Please find below the change in volume per atom and distance to the site's neighbours of 8 tin-doped crystals, which I calculated with PBEsol in VASP 6.6.1.

| crystal | crystal structure | defect | change in volume (%) | mean distance to neighbours (Å) |
|---|---|---|---|---|
| VPO5 | C2/m | Sn-doped, cell of 28 atoms | 9.9 | 1.960 |
| Li2BiAsO6 | R3 | Sn-doped, cell of 40 atoms | 2.9 | 2.082 |
| GaAlN2 | Pmn2_1 | Sn-doped, cell of 32 atoms | 2.9 | 2.122 |
| Al2GaP3 | P3m1 | Sn-doped, cell of 24 atoms | 1.7 | 2.524 |
| Ti2CuS4 | spinel | Sn-doped, cell of 28 atoms | 2.3 | 2.588 |
| Al5SbAs2P2 | R3m | Sn-doped, cell of 30 atoms | 1.8 | 2.647 |
| GaInAs2 | R3m | Sn-doped, cell of 28 atoms | 1.6 | 2.676 |
| CaMg2As2 | P-3m1 | Sn-doped, cell of 30 atoms | 1.9 | 2.928 |

The distance to the site's neighbours is largest for Sn-doped CaMg2As2 and smallest for Sn-doped VPO5, at 2.928 Å and 1.960 Å. The distance to the site's neighbours and the change in volume per atom tend to move in opposite directions: crystals with a larger distance to the site's neighbours mostly show a smaller change in volume per atom. An exception can be seen in Sn-doped CaMg2As2, whose distance to the site's neighbours (2.928 Å) is larger than that of Sn-doped Al2GaP3 (2.524 Å), while its change in volume per atom (1.9 %) is larger than that of Sn-doped Al2GaP3 (1.7 %).